# Films with (0001) faces that contain oxygen and their mean nearest-neighbour distance and surface energy

Here are 15 films with (0001) faces that contain oxygen. The columns show mean nearest-neighbour distance and surface energy. These are calculated values. The method is SevenNet-0, and the program is SevenNet 0.13.0.

| crystal | crystal structure | film | mean nearest-neighbour distance (Å) | surface energy (J/m²) |
|---|---|---|---|---|
| SiO2(0001) | P3_221 | 7.4 Å | 1.5928 | 2.21 |
| GeO2(0001) | P3_221 | 7.7 Å | 1.7682 | 0.80 |
| Al2O3(0001) | R-3c | 10.8 Å | 1.8168 | 1.53 |
| MgSiO3(0001) | R-3 | 13.7 Å | 1.8246 | 0.98 |
| Ga3NO3(0001) | P6_3/m | 7.8 Å | 1.8280 | 1.00 |
| AlGaO3(0001) | R-3 | 17.7 Å | 1.8841 | 0.90 |
| Ga2O3(0001) | R-3c | 9.0 Å | 1.8963 | 0.82 |
| Ti2O3(0001) | R-3c | 4.6 Å | 1.9009 | 0.98 |
| LiTaO3(0001) | R-3 | 9.7 Å | 1.9590 | 0.27 |
| ZnSnO3(0001) | R-3 | 9.5 Å | 2.0016 | 0.32 |
| In2O3(0001) | R-3c | 7.3 Å | 2.0878 | 0.93 |
| Sc2O3(0001) | P-3m1 | 5.6 Å | 2.1296 | 0.40 |
| Gd2O3(0001) | P-3m1 | 17.5 Å | 2.3261 | 0.78 |
| Eu2O3(0001) | P-3m1 | 6.0 Å | 2.3580 | 0.51 |
| K2O(0001) | P-3 | 9.1 Å | 2.6497 | -0.13 |

The surface energy tends to go against the mean nearest-neighbour distance. Crystals whose mean nearest-neighbour distance is larger mostly have a surface energy that is lower. Ti2O3(0001) and GeO2(0001) break this trend. Ti2O3(0001) has the larger mean nearest-neighbour distance of the two, 1.9009 Å against 1.7682 Å. Yet its surface energy is higher: 0.98 J/m² against 0.80 J/m². Gd2O3(0001) and LiTaO3(0001) likewise go against the tendency. The mean nearest-neighbour distance of Gd2O3(0001) is 2.3261 Å, and that of LiTaO3(0001) is 1.9590 Å. The larger mean nearest-neighbour distance belongs to Gd2O3(0001). Even so, Gd2O3(0001) has the higher surface energy. Its value is 0.78 J/m², compared with 0.27 J/m² for LiTaO3(0001). The top value of the surface energy belongs to SiO2(0001): 2.21 J/m². The bottom value belongs to K2O(0001): -0.13 J/m².